Calculated values of the layer spacing and mean nearest-neighbour distance for 8 sheets that contain platinum are summarized below. The calculations used MACE-MPA-0+D3(BJ) as implemented in MACE 0.3.16.

| crystal | form | layer spacing (Å) | mean nearest-neighbour distance (Å) |
|---|---|---|---|
| Pt2SnSe3S3 | 2 layers | 5.5842 | 2.4531 |
| PtO2 | turned 180°, O over O | 4.7954 | 2.0547 |
| PdPtCl4 | 2 layers | 4.9331 | 2.3183 |
| PtS2 | 3 layers | 4.9255 | 2.3956 |
| ZrPtSe2S2 | 4 layers | 5.8012 | 2.4845 |
| PtSnSe2S2 | 3 layers | 5.5767 | 2.4774 |
| HfPtSe3S | 2 layers | 5.8477 | 2.5027 |
| HfPt2Se6 | 2 layers | 6.0181 | 2.5380 |

As a rule, though not without exceptions, the crystals with the larger mean nearest-neighbour distances also show the larger layer spacings. An example that departs from the trend is PtS2. Its mean nearest-neighbour distance of 2.3956 Å lies above the 2.3183 Å of PdPtCl4, yet its layer spacing is smaller: 4.9255 Å against 4.9331 Å. Of all entries, HfPt2Se6 shows the largest mean nearest-neighbour distance and PtO2 the smallest, at 2.5380 Å and 2.0547 Å respectively.